In the table, 10 crystals that contain cadmium are given with their transverse speed of sound and volume per atom, which were obtained from Stillinger-Weber calculations in LAMMPS.

```
crystal       structure  transverse speed of sound (km/s)  volume per atom (Å³)
CdHg4Te4Se           P1                              1.46                 32.53
ZnCd3Te3S          Amm2                              1.98                 29.90
Cd4TeSeS2           I-4                              2.42                 27.65
Zn2Cd2Te2SeS         Pm                              2.25                 27.24
Zn2CdHg3Se6        P3m1                              1.81                 26.10
ZnCdHgSe3          Imm2                              1.96                 26.08
Cd5Hg2TeS6          R3m                              2.33                 26.07
Zn2Cd4Se5S         P3m1                              2.41                 25.45
Cd5HgSeS5            Cm                              2.59                 25.35
Zn3Cd2Se4S          R3m                              2.48                 24.11
```

For Cd5HgSeS5, a transverse speed of sound of 2.59 km/s is calculated, which is the highest in the table. The lowest transverse speed of sound is that of CdHg4Te4Se, 1.46 km/s. A tendency can be seen for the volume per atom to be smaller in crystals whose transverse speed of sound is higher. This does not hold for every pair. Cd4TeSeS2 has a higher transverse speed of sound than ZnCdHgSe3 (2.42 km/s against 1.96 km/s), but a larger volume per atom (27.65 Å³ against 26.08 Å³). The mean transverse speed of sound is 2.35 km/s for the 7 crystals that contain sulfur and 1.74 km/s for all others.